A table of minimum direct gap, ionisation energy and electron affinity for films that contain aluminium

I calculated the minimum direct gap, ionisation energy and electron affinity of 10 films that contain aluminium with PBE, using CP2K 2026.2, and the values are collected below. The calculations start from structures previously relaxed with PBEsol.

| crystal | crystal structure | film | minimum direct gap (eV) | ionisation energy (eV) | electron affinity (eV) |
|---|---|---|---|---|---|
| ScAlO3(001) | Pnma | 4.9 Å | 3.383 | 6.3 | 2.911 |
| GaAlN2(11-20) | R3m | 7.8 Å | 1.967 | 5.6 | 3.677 |
| GaAlP2(11-20) | R3m | 5.8 Å | 0.465 | 5.6 | 5.107 |
| Al3InN4(11-20) | P3m1 | 6.4 Å | 1.585 | 5.5 | 3.934 |
| Al3As2P(11-20) | P3m1 | 5.9 Å | 0.382 | 5.5 | 5.220 |
| Al2GaInN4(11-20) | P3m1 | 8.1 Å | 1.369 | 5.5 | 4.087 |
| GaAl3N4(010) | Cm | 4.7 Å | 1.887 | 5.4 | 3.497 |
| AlGaIn2N4(11-20) | R3m | 6.7 Å | 0.972 | 5.3 | 4.416 |
| AlBN2(100) | Pmn2_1 | 4.2 Å | 2.402 | 5.3 | 3.021 |
| AlGa2As3(010) | Imm2 | 18.1 Å | 1.189 | 5.0 | 4.175 |

Of all entries, ScAlO3(001) shows the largest minimum direct gap, at 3.383 eV, while the smallest minimum direct gap belongs to Al3As2P(11-20), at 0.382 eV. As a tendency, the crystals whose minimum direct gap is larger have a smaller electron affinity. Compared with GaAl3N4(010), GaAlN2(11-20) has a larger minimum direct gap (1.967 eV against 1.887 eV) and still an electron affinity that is larger (3.677 eV against 3.497 eV).